The table below lists the minimum optical phonon frequency, effective electron mass and maximum zone-centre phonon frequency without LO shift of 11 crystals that contain fluorine, as calculated with PBEsol in the unnamed plane-wave code.

| crystal | structure | min. optical phonon at Γ (cm⁻¹) | electron mass (mₑ) | max. phonon at Γ, no LO shift (cm⁻¹) |
|---|---|---|---|---|
| NaLi4F5 | I4/mmm | 106.37 | 0.83 | 592 |
| BaInBO3F2 | P-62c | 66.47 | 0.49 | 1264 |
| BaSrCu2S2F2 | P4mm | 66.35 | 0.52 | 306 |
| SrF2 | Pnma | 55.05 | 0.48 | 368 |
| RbSbF6 | R-3 | 51.56 | 0.85 | 614 |
| Ba4ClF7 | Pm | 35.35 | 0.49 | 334 |
| Cs5RbF6 | P-3m1 | 26.04 | 0.41 | 236 |
| RbSeCF3 | P2_1/c | 19.87 | 0.48 | 1037 |
| Na4AgBr2F3 | Immm | -96.89 | 0.51 | 289 |
| MgZnAsF | P3m1 | -120.08 | 0.22 | 402 |
| AuBiF4 | Cmmm | -240.46 | 0.64 | 408 |

In this set of crystals, the effective electron mass shows no clear dependence on the maximum zone-centre phonon frequency without LO shift. BaInBO3F2 is found to have the highest maximum zone-centre phonon frequency without LO shift in the table (1264 cm⁻¹), while Cs5RbF6 has the lowest (236 cm⁻¹).

In the table of phonon frequencies, imaginary frequencies are listed as negative numbers. Where they are present, the structure is taken to be unstable in the given form.